For 8 crystals of two elements, the mean nearest-neighbour distance, density and formation energy were calculated with MACE-MPA-0 using MACE, and the results are collected below. The mean atomic mass is not a calculated result but follows from the chemical formula.

```
crystal           mean nearest-neighbour distance (Å)  mean atomic mass (u)  density (g/cm³)  formation energy (eV/atom)
MgAl (WC type)                                  3.002                  25.6             2.16                       0.037
BaAl4 (I4/mmm)                                  2.875                  49.1             3.43                      −0.241
CrSb2 (I4/mcm)                                  2.872                  98.5             7.81                       0.157
Ti2Sn (P6_3/mmc)                                2.760                  71.5             6.52                      −0.342
Zn3Ge2 (P4/mbm)                                 2.641                  68.3             6.33                       0.212
Ni2Ru3 (P-3m1)                                  2.437                  84.1            10.02                       0.555
Hf4N3 (R3m)                                     2.253                 108.0            13.50                      −1.561
Mo2N (P-31m)                                    2.105                  68.6             9.19                      −0.293
```

Crystals with a higher density tend to have a smaller mean nearest-neighbour distance. Exceptions exist. One is CrSb2, whose density of 7.81 g/cm³ is higher than the 6.33 g/cm³ of Zn3Ge2, while its mean nearest-neighbour distance of 2.872 Å is larger than the 2.641 Å of Zn3Ge2. Mo2N sits at the bottom of the mean nearest-neighbour distance range with 2.105 Å, and MgAl at the top with 3.002 Å.